# Films with (010) faces and their electron affinity and ionisation energy

GPAW 26.7.0 was used with LDA for all entries. The table holds electron affinity and ionisation energy. It covers 9 films with (010) faces. The crystal structures were relaxed beforehand with r2SCAN.

| crystal | crystal structure | film | electron affinity (eV) | ionisation energy (eV) |
|---|---|---|---|---|
| PbCl2(010) | Pnma | 4.5 Å | 4.35 | 7.42 |
| Ga3AlN4(010) | Cm | 7.9 Å | 4.09 | 6.04 |
| Al3Ga2P5(010) | Cm | 5.8 Å | 5.29 | 5.73 |
| AlGaInP3(010) | Cm | 5.9 Å | 5.09 | 5.68 |
| Al2GaAs2P(010) | Imm2 | 17.8 Å | 4.47 | 5.43 |
| AlGa4As5(010) | Cm | 4.0 Å | 3.73 | 5.42 |
| OsP2(010) | Pnnm | 8.8 Å | 5.35 | 5.39 |
| AlGa2B3N6(010) | Cm | 4.3 Å | 4.64 | 5.21 |
| Sr2PdO3(010) | Immm | 7.9 Å | 3.63 | 3.65 |

Compare the ionisation energy with the electron affinity. No clear pattern appears. Among these crystals, PbCl2(010) has the highest ionisation energy. Sr2PdO3(010) has the lowest one. AlGa4As5(010) and OsP2(010) have nearly the same ionisation energy: 5.42 eV and 5.39 eV. Their electron affinity differs clearly: 3.73 eV and 5.35 eV.